### Calculated band gap and volume per atom of crystals of space group R3m

Using CP2K 2026.2 and rev-vdW-DF2, we calculated the band gap and volume per atom for 8 crystals of space group R3m, and the table shows the results. The mean atomic mass is simply worked out from the formula, not calculated like the other properties.

| crystal | band gap (eV) | volume per atom (Å³) | mean atomic mass (u) |
|---|---|---|---|
| LiCSN | 4.21 | 20.091 | 16.25 |
| CuCSN | 2.10 | 17.180 | 30.41 |
| K4ZnAsP | 0.75 | 35.096 | 46.81 |
| SiGe3 | 0.15 | 23.017 | 61.49 |
| ZrHfCN | 0.00 | 12.170 | 73.93 |
| GaInSbP | 0.00 | 28.169 | 84.32 |
| Zn4SnTe4Se | 0.00 | 24.922 | 96.96 |
| GePb5C4 | 0.00 | 22.396 | 115.67 |

A larger band gap mostly comes with a lower mean atomic mass. Split the table in two. The 3 crystals that contain nitrogen average 2.10 eV in band gap, the others 0.18 eV.